### Table of maximum gap near the Fermi level and change in volume per atom, sulfur-doped crystals that contain oxygen

Below are 13 sulfur-doped crystals that contain oxygen. For each, maximum gap near the Fermi level and change in volume per atom were calculated with r2SCAN, using the unnamed plane-wave code.

| crystal | crystal structure | defect | max. gap near the Fermi level (eV) | change in volume (%) |
|---|---|---|---|---|
| AuO | P2_1/c | S-doped, cell of 32 atoms | 0.32 | 2.3 |
| Ni3TeO6 | R3 | S-doped, cell of 40 atoms | 1.41 | −2.7 |
| MgZn5O6 | P3m1 | S-doped, cell of 36 atoms | 1.43 | 3.0 |
| BaCu2O2 | I4_1/amd | S-doped, cell of 30 atoms | 1.66 | 3.7 |
| SrTiO3 | I4/mcm | S-doped, cell of 40 atoms | 1.96 | 3.3 |
| Sr3Al2O6 | I4/mmm | S-doped, cell of 44 atoms | 2.00 | 3.8 |
| MgTa2O6 | P4_2/mnm | S-doped, cell of 36 atoms | 2.40 | 3.3 |
| BaTiO3 | Amm2 | S-doped, cell of 40 atoms | 2.41 | 4.2 |
| CaTiO3 | Pnma | S-doped, cell of 40 atoms | 2.42 | 4.3 |
| Sr2SnO4 | Cmce | S-doped, cell of 28 atoms | 2.73 | 5.7 |
| Sr2NbAlO6 | Fm-3m | S-doped, cell of 40 atoms | 2.93 | 3.9 |
| CaTiGeO5 | C2/c | S-doped, cell of 32 atoms | 2.96 | 3.8 |
| SrAl4O7 | C2/c | S-doped, cell of 24 atoms | 4.36 | 3.8 |

S-doped SrAl4O7 has the largest maximum gap near the Fermi level in the table, 4.36 eV. The smallest maximum gap near the Fermi level belongs to S-doped AuO, with 0.32 eV. Sorted by maximum gap near the Fermi level, the crystals show a mostly rising change in volume per atom. A crystal with a larger maximum gap near the Fermi level usually has a larger change in volume per atom. S-doped SrAl4O7 and S-doped CaTiO3 break the trend. The maximum gap near the Fermi level is larger for S-doped SrAl4O7 (4.36 eV) than for S-doped CaTiO3 (2.42 eV). The change in volume per atom is smaller for S-doped SrAl4O7 (3.8 %) than for S-doped CaTiO3 (4.3 %). A further exception follows. S-doped CaTiGeO5 has a larger maximum gap near the Fermi level than S-doped BaTiO3 (2.96 eV against 2.41 eV). Its change in volume per atom is smaller (3.8 % against 4.2 %). Of the crystals in the table, 3 contain aluminium. Mean maximum gap near the Fermi level of this group: 3.10 eV. Mean maximum gap near the Fermi level of the others: 1.97 eV. The maximum gap near the Fermi level is almost equal for S-doped Ni3TeO6 (1.41 eV) and S-doped MgZn5O6 (1.43 eV). The change in volume per atom is not: −2.7 % for S-doped Ni3TeO6, 3.0 % for S-doped MgZn5O6.